Calculations with SevenNet-0 in SevenNet 0.13.0 gave the formation energy and mean nearest-neighbour distance listed here for 10 crystals that contain iridium. The mean atomic mass was not a calculated result but followed from the formula.

| crystal | formation energy (eV/atom) | mean nearest-neighbour distance (Å) | mean atomic mass (u) |
|---|---|---|---|
| YAlIr (Imma) | -0.9000 | 2.79 | 102.70 |
| IrRu (P4/mmm) | -0.0306 | 2.71 | 146.64 |
| CuIrWMo (Pmm2) | -0.1043 | 2.65 | 133.89 |
| NiCuIr2 (P-6m2) | 0.1149 | 2.55 | 126.67 |
| Ni3Ir (Pmm2) | 0.0149 | 2.52 | 92.07 |
| PdIrRu2Si2 (P-6m2) | -0.3864 | 2.48 | 92.83 |
| NiPd2IrGe2 (P2_1/m) | -0.4309 | 2.41 | 101.50 |
| Cu7Ir (P-6m2) | 0.2419 | 2.39 | 79.63 |
| IrS2 (rutile) | -0.3181 | 2.31 | 85.45 |
| IrO2 (Pa-3) | -0.7145 | 2.02 | 74.74 |

- A larger mean nearest-neighbour distance tended to go with a higher mean atomic mass.
- This did not hold for YAlIr and CuIrWMo. YAlIr had a larger mean nearest-neighbour distance (2.79 Å, against 2.65 Å for CuIrWMo), and yet its mean atomic mass was lower: 102.70 u against 133.89 u.
- Ni3Ir and NiPd2IrGe2 likewise departed from the tendency. With 2.52 Å, Ni3Ir had a larger mean nearest-neighbour distance than NiPd2IrGe2, which had 2.41 Å, but the mean atomic mass of Ni3Ir (92.07 u) was lower than that of NiPd2IrGe2 (101.50 u).
- For mean nearest-neighbour distance, the extremes were YAlIr at 2.79 Å and IrO2 at 2.02 Å.